### Calculated density of states near the Fermi level and maximum shift of a host atom for point defects in crystals that contain strontium

The table below holds density of states near the Fermi level and maximum shift of a host atom for 8 point defects in crystals that contain strontium. All values were calculated with PBEsol using GPAW.

| crystal | crystal structure | defect | DOS within 0.4 eV of the Fermi level (states/eV per atom) | max. shift of a host atom (Å) |
|---|---|---|---|---|
| SrZn13 | Fm-3c | Zn interstitial, cell of 29 atoms | 0.22 | 1.1 |
| SrZrAs2 | R-3m | Zr-on-Sr antisite, cell of 28 atoms | 0.25 | 0.2 |
| SrSnP | P4/nmm | P vacancy, cell of 23 atoms | 0.26 | 0.3 |
| SrAl2Ga2 | Imm2 | Sr-on-Al antisite (5-fold site), cell of 25 atoms | 0.26 | 0.6 |
| SrPt2 | cubic Laves | Sr vacancy, cell of 23 atoms | 0.50 | 0.3 |
| SrGa2 | P6/mmm | Sr vacancy, cell of 23 atoms | 0.54 | 0.0 |
| SrAlGa | P-6m2 | Sr vacancy, cell of 23 atoms | 0.57 | 0.1 |
| SrRh2 | cubic Laves | Sr vacancy, cell of 23 atoms | 1.34 | 0.1 |

Crystals with a higher density of states near the Fermi level mostly have a smaller maximum shift of a host atom. Exception: the P vacancy in SrSnP has the higher density of states near the Fermi level (0.26 states/eV per atom vs 0.25 states/eV per atom for the Zr-on-Sr antisite in SrZrAs2), but its maximum shift of a host atom is larger (0.3 Å vs 0.2 Å). The largest maximum shift of a host atom belongs to the Zn interstitial in SrZn13 (1.1 Å) and the smallest to the Sr vacancy in SrGa2 (0.0 Å).